## Computed distance to the site's neighbours and change in volume per atom for a set of point defects in crystals that contain germanium

Calculations with GFN1-xTB, carried out in tblite 0.8.0, gave the distance to the site's neighbours and change in volume per atom of 9 point defects in crystals that contain germanium shown in the table.

| crystal | crystal structure | defect | mean distance to neighbours (Å) | change in volume (%) |
|---|---|---|---|---|
| Si3Ge2 | C2/m | 16.7% B | 2.16 | -9.1 |
| SiGe3 | P6_3mc | Al-doped, −1.6% biaxial strain in the (0001) plane, cell of 32 atoms | 2.45 | 0.6 |
| Si7Ge5 | Cm | Al-doped, cell of 24 atoms | 2.47 | 1.0 |
| Si4Ge7Sn3 | Cm | 14.3% As | 2.51 | -1.3 |
| SiGe5 | I-4m2 | Al-doped, cell of 30 atoms | 2.51 | 0.8 |
| Ge | diamond | 1.85% P | 2.54 | 0.0 |
| Ge3Sn | Fmm2 | Ga-doped, cell of 32 atoms | 2.56 | -0.4 |
| Ge11Sn5 | Pmm2 | 4.55% As | 2.59 | 0.3 |
| Si4Ge7Sn | P3m1 | 6.25% P | 2.63 | -1.5 |

- Of the crystals in the table, Si4Ge7Sn with 6.25% P had the largest distance to the site's neighbours (2.63 Å) and Si3Ge2 with 16.7% B the smallest distance to the site's neighbours (2.16 Å).
- The data gave no indication that the distance to the site's neighbours and the change in volume per atom were related.
- The 4 crystals that contain tin had a mean distance to the site's neighbours of 2.57 Å, compared with 2.43 Å for the remainder.